Defect formation energy, outward shift of the neighbours and maximum shift of a host atom in point defects in crystals that contain aluminium

Below are defect formation energy, outward shift of the neighbours and maximum shift of a host atom for 9 point defects in crystals that contain aluminium. All values come from PET-OMat-S calculations run in UPET 0.3.1.

| crystal | crystal structure | defect | defect formation energy (eV) | mean outward shift of neighbours (Å) | max. shift of a host atom (Å) |
|---|---|---|---|---|---|
| Al4GaInN6 | P3m1 | In-on-Al antisite (site 1 of 4), cell of 36 atoms | 3.157 | 0.208 | 0.2 |
| GaAlN2 | P3m1 | N vacancy (next to 1 Al and 3 Ga), cell of 35 atoms | 3.122 | −0.031 | 0.1 |
| AlPt5P | P4/mmm | Pt-on-Al antisite, cell of 28 atoms | 3.037 | 0.026 | 0.1 |
| Al2Ga4SbAs5 | P3m1 | As vacancy (site 1 of 5), cell of 35 atoms | 2.969 | −0.203 | 0.2 |
| AlGaInP3 | P3m1 | Ga-on-P antisite (next to 1 Al and 3 Ga), cell of 24 atoms | 2.408 | 0.097 | 0.1 |
| Nb2Al | P6_3/mmc | Al vacancy, cell of 35 atoms | 1.788 | −0.206 | 0.8 |
| AlInSbAs | R3m | Sb-on-As antisite, cell of 28 atoms | 0.470 | 0.138 | 0.2 |
| Al3Pd2 | C2/m | Al-on-Pd antisite, −1.5% biaxial strain in the (11-20) plane, cell of 30 atoms | 0.225 | 0.044 | 0.2 |
| Al3InC3 | P-6m2 | C vacancy (4-fold site), cell of 27 atoms | −0.968 | 0.134 | 0.3 |

Across these crystals, the outward shift of the neighbours varies without a clear dependence on the defect formation energy. For the In-on-Al antisite in Al4GaInN6 the defect formation energy is 3.157 eV, for the N vacancy in GaAlN2 it is 3.122 eV, almost the same. The outward shift of the neighbours, by contrast, is 0.208 Å for the In-on-Al antisite in Al4GaInN6 and −0.031 Å for the N vacancy in GaAlN2.

The energies refer to neutral defects and to atoms taken from or returned to the pure elements.